Calculated minimum direct gap, ionisation energy and electron affinity of films with (100) faces

The 8 films with (100) faces in the table were treated with HSEsol in VASP 6.6.1, and their minimum direct gap, ionisation energy and electron affinity are given as calculated. All structures were first relaxed with PBEsol and then used for these calculations.

```
crystal           crystal structure                    film  minimum direct gap (eV)  ionisation energy (eV)  electron affinity (eV)
MgSiO3(100)                       –  12 Å, O at the surface                      6.5                    9.08                    2.75
TaAs(100)                    I4_1md                   3.4 Å                      0.5                    5.18                    4.75
TiSiO4(100)                    Cmmm                   9.4 Å                      2.2                    8.67                    6.50
Sc2GeTe2Se2(100)               Imm2                   8.4 Å                      1.0                    4.81                    3.81
CuAgO(100)                   P4_322                   4.4 Å                      1.4                    6.24                    4.87
GaInAs2(100)                 Pmn2_1                   8.3 Å                      1.7                    5.42                    3.74
Si2Sn(100)                 I4_1/amd         8.2 Å, H-capped                      1.3                    4.81                    3.49
Al2AsP(100)                  Pmn2_1                   5.9 Å                      1.0                    5.96                    5.05
```

Ordered by minimum direct gap, the crystals fall roughly into the same order of ionisation energy. One departure from this trend concerns Sc2GeTe2Se2(100) and TaAs(100). Although the minimum direct gap of Sc2GeTe2Se2(100) is larger (1.0 eV versus 0.5 eV), its ionisation energy is lower (4.81 eV versus 5.18 eV).

A mean minimum direct gap of 3.4 eV is found for the 3 crystals that contain oxygen, compared with 1.1 eV for all others. The minimum direct gap ranges from 0.5 eV for TaAs(100) to 6.5 eV for MgSiO3(100).